**Results for crystals of space group I4_1md: volume per atom and density**

The table below lists the volume per atom and density of 14 crystals of space group I4_1md, which I calculated with PET-MAD-S 1.6 in UPET 0.3.1.

| crystal | volume per atom (Å³) | density (g/cm³) |
|---|---|---|
| WMoN | 12.0 | 13.560 |
| NbBi | 23.1 | 10.873 |
| HfPbO4 | 13.3 | 9.384 |
| LuAuSeS | 22.4 | 8.935 |
| MoAs | 16.2 | 8.739 |
| TaRhO4 | 11.2 | 8.599 |
| LuAgSeS | 22.2 | 7.378 |
| TiMoN | 12.1 | 7.243 |
| LuCuSeS | 20.1 | 7.205 |
| NbS | 15.7 | 6.597 |
| NbRhO4 | 11.2 | 6.413 |
| TiSnO4 | 11.3 | 5.661 |
| LaAlGe | 23.7 | 5.561 |
| NbNO | 13.1 | 5.205 |

The densities show no clear dependence on the volumes per atom in this table. Throughout, the density follows from the mean atomic mass and the volume per atom: dividing the first (in u) by the second (in Å³) and multiplying by 1.6605 gives g/cm³.